## The density, volume per atom and formation energy of crystals that contain rhenium

Below are calculated values for 9 crystals that contain rhenium. The table gives the density, volume per atom and formation energy, computed with PW91 in SIESTA. The calculations do not give the mean atomic mass. It is derived from the formula of each crystal.

| crystal | structure | mean atomic mass (u) | density (g/cm³) | volume per atom (Å³) | formation energy (eV/atom) |
|---|---|---|---|---|---|
| ReW | CsCl type | 185.03 | 19.59 | 15.684 | 0.0896 |
| Ag2ReTcO8 | I-4 | 52.25 | 6.15 | 14.124 | -1.3535 |
| Re2MoO9 | Cmmm | 51.03 | 5.68 | 14.917 | -1.8470 |
| ReW6Mo | P2/m | 173.15 | 17.95 | 16.014 | 0.0249 |
| MgReBiSb | I4/mmm | 135.31 | 9.55 | 23.528 | 0.4137 |
| ReW3 | P2/m | 184.43 | 19.25 | 15.907 | 0.0490 |
| Re7W | Pmmm | 185.91 | 20.26 | 15.236 | 0.0952 |
| BaReBiSb | I4/mmm | 163.57 | 9.19 | 29.560 | 0.0129 |
| LiReBiSb | I4/mmm | 130.97 | 9.62 | 22.606 | 0.3142 |

The highest density belongs to Re7W, at 20.26 g/cm³. The lowest belongs to Re2MoO9, at 5.68 g/cm³. In general, a higher density goes with a higher mean atomic mass. An exception to the trend: LiReBiSb has a higher density than BaReBiSb (9.62 g/cm³ against 9.19 g/cm³), but a lower mean atomic mass (130.97 u against 163.57 u). The atoms of BaReBiSb are heavier than those of LiReBiSb. Still, BaReBiSb has the lower density. The reason is its volume per atom: 29.560 Å³ against 22.606 Å³. Of the crystals in the table, 4 contain tungsten. They average 19.26 g/cm³ in density. The remaining crystals average 8.04 g/cm³.